## Crystals of space group P-3m1 that contain arsenic: calculated band gap and static permittivity

The band gap and static permittivity given below for 6 crystals of space group P-3m1 that contain arsenic come from calculations with PBEsol in VASP 6.6.1. Measured band gaps are usually larger than those calculated with PBEsol.

```
crystal    band gap (eV)  static relative permittivity
SrCa2As2             1.4                          14.6
SrMg2As2             1.2                          15.0
Mg3AsP               1.0                          22.2
CaMg2As2             1.1                          15.7
Cs3As2Cl9            2.4                          12.1
MgBe2As2             0.3                          18.6
```

Of all the crystals listed, Cs3As2Cl9 has the largest band gap (2.4 eV) and MgBe2As2 the smallest (0.3 eV). There is a general tendency for the band gap to be smaller where the static permittivity is higher. A counterexample is Mg3AsP, whose static permittivity (22.2) is higher than that of MgBe2As2 (18.6) but whose band gap (1.0 eV) is larger than the value for MgBe2As2 (0.3 eV).